Table of Poisson's ratio and maximum zone-centre phonon frequency without LO shift for crystals of three elements

We calculated the Poisson's ratio and maximum zone-centre phonon frequency without LO shift of 7 crystals of three elements. The method was GFN1-xTB. The program was tblite. The results are collected in the table below.

| crystal | structure | Poisson's ratio | max. phonon at Γ, no LO shift (cm⁻¹) |
|---|---|---|---|
| In3AsP2 | Cm | 0.3445 | 341 |
| AlGa2As3 | P3m1 | 0.2888 | 329 |
| AlIn5P6 | P-4m2 | 0.3287 | 366 |
| B6PN5 | P-6m2 | 0.3011 | 2027 |
| GaAlAs2 | R3m | 0.2961 | 323 |
| Si2CN4 | P2_1/m | 0.3082 | 1099 |
| B2PN | R3m | 0.1845 | 953 |

Let us start with the Poisson's ratio. In3AsP2 has the highest Poisson's ratio in the table, at 0.3445. B2PN has the lowest, at 0.1845. Does the maximum zone-centre phonon frequency without LO shift depend on the Poisson's ratio here? The table gives no clear sign of it. B6PN5 and GaAlAs2 make an instructive pair. The Poisson's ratio is 0.3011 for B6PN5 and 0.2961 for GaAlAs2. The maximum zone-centre phonon frequency without LO shift, however, is 2027 cm⁻¹ for B6PN5 and 323 cm⁻¹ for GaAlAs2. Now split the table into two groups. 3 crystals contain nitrogen. Their mean Poisson's ratio is 0.2646. The remaining crystals have a mean Poisson's ratio of 0.3145.